Here we look at 15 films that contain nickel. For each of them the table gives the density of states near the Fermi level and work function, calculated with PBEsol in Quantum ESPRESSO. Before these calculations, the structures had been relaxed with another method, PBE.

```
crystal,crystal structure,film,DOS within 0.2 eV of the Fermi level (states/eV per atom),work function (eV)
LiMnNi(110),–,"8 Å, Li at the surface",0.709,3.55
Fe4Ni(001),I4/mmm,21.3 Å,1.004,3.98
TiAl3Ni2(10-10),P-3m1,9.7 Å,0.730,4.16
TiNiSi2(100),Pmn2_1,7.6 Å,0.465,4.37
NiSb2(100),–,"10 Å, Sb at the surface",0.353,4.48
NiSi(001),Pnma,14.0 Å,0.408,4.53
Ga3Ni2(0001),P-3m1,14.8 Å,0.287,4.53
Fe2NiRu2(001),–,"7 Å, Ru at the surface",1.659,4.66
NiGe(100),Pnma,10.8 Å,0.463,4.71
Al2NiRh(110),P4/mmm,6.3 Å,0.487,4.84
Ni4W(001),I4/m,7.1 Å,0.948,4.90
Ni4PtSi5(001),–,"11 Å, Pt at the surface",0.402,4.92
Fe2NiW2(001),–,"7 Å, W at the surface",1.506,4.99
Ni2Pd2PtSi2Ge(010),–,"12 Å, Pt at the surface",0.533,5.06
NiPtRu2(110),P4mm,7.6 Å,1.359,5.21
```

Among the crystals in the table, Fe2NiRu2(001) has the highest density of states near the Fermi level (1.659 states/eV per atom), and Ga3Ni2(0001) has the lowest density of states near the Fermi level (0.287 states/eV per atom). The density of states near the Fermi level and the work function seem to vary independently of each other in this table. The mean density of states near the Fermi level is 1.390 states/eV per atom for the 3 crystals that contain iron, and 0.595 states/eV per atom for those that do not.